### Calculated work function and density of states near the Fermi level of films with (001) faces

Below are calculated work function and density of states near the Fermi level for 10 films with (001) faces. The values come from LDA calculations run in GPAW. Before these calculations, all structures were relaxed with r2SCAN.

\begin{tabular}{lrrrr}
\hline
crystal & crystal structure & film & work function (eV) & DOS within 0.2 eV of the Fermi level (states/eV per atom) \\
\hline
Hf2Ta3(001) & C2/m & 14.5 Å & 3.622 & 1.25 \\
CoWP(001) & Pnma & 13.4 Å & 4.613 & 0.64 \\
In(001) & I4/mmm & 11.3 Å & 4.221 & 0.53 \\
MgAl2Cu(001) & Cmcm & 10.6 Å & 4.360 & 0.47 \\
TiRuO4(001) & P2\_1/c & 4.9 Å & 6.085 & 0.43 \\
HfTa2Si6(001) & C222 & 19.9 Å & 4.400 & 0.42 \\
Ta2NbC3(001) & Cmcm & 6.7 Å & 3.932 & 0.37 \\
ZrTa2C3(001) & I4/mmm & 20.3 Å & 4.070 & 0.36 \\
Hf2NbC3(001) & I4/mmm & 6.8 Å & 3.827 & 0.29 \\
LuBi(001) & rock salt & 18.4 Å & 4.269 & 0.15 \\
\hline
\end{tabular}

Work function and density of states near the Fermi level show no consistent trend with respect to each other here. The work function ranges from 3.622 eV for Hf2Ta3(001) to 6.085 eV for TiRuO4(001).